Films with (110) faces, ionisation energy, electron affinity and minimum direct gap

The numbers in this table are calculated, not measured: ionisation energy, electron affinity and minimum direct gap for 6 films with (110) faces, from PBE+D3 runs in GPAW. Before these calculations, all structures had been relaxed with LDA.

| crystal | crystal structure | film | ionisation energy (eV) | electron affinity (eV) | minimum direct gap (eV) |
|---|---|---|---|---|---|
| LiSi2N3(110) | Cmc2_1 | 4.6 Å | 5.2 | 1.9 | 3.48 |
| InAs(110) | zinc blende | 6.4 Å | 4.9 | 4.5 | 0.91 |
| B5P3N2(110) | – | 8 Å, N at the surface | 5.0 | 4.5 | 0.89 |
| InP(110) | zinc blende | 6.2 Å | 5.1 | 4.6 | 1.02 |
| B5As2P3(110) | – | 8 Å, As at the surface | 5.2 | 4.8 | 1.33 |
| BP(110) | – | 8 Å, P at the surface | 5.6 | 5.2 | 1.08 |

In most cases the crystal with the larger minimum direct gap also has the higher ionisation energy. Compare LiSi2N3(110) with BP(110): minimum direct gap is 3.48 eV and 1.08 eV, ionisation energy is 5.2 eV and 5.6 eV. So LiSi2N3(110) has the larger minimum direct gap but the lower ionisation energy. Of all crystals in the table, BP(110) has the highest ionisation energy (5.6 eV) and InAs(110) the lowest ionisation energy (4.9 eV). Splitting the table: the 3 crystals that contain boron average 5.3 eV in ionisation energy, the rest 5.1 eV.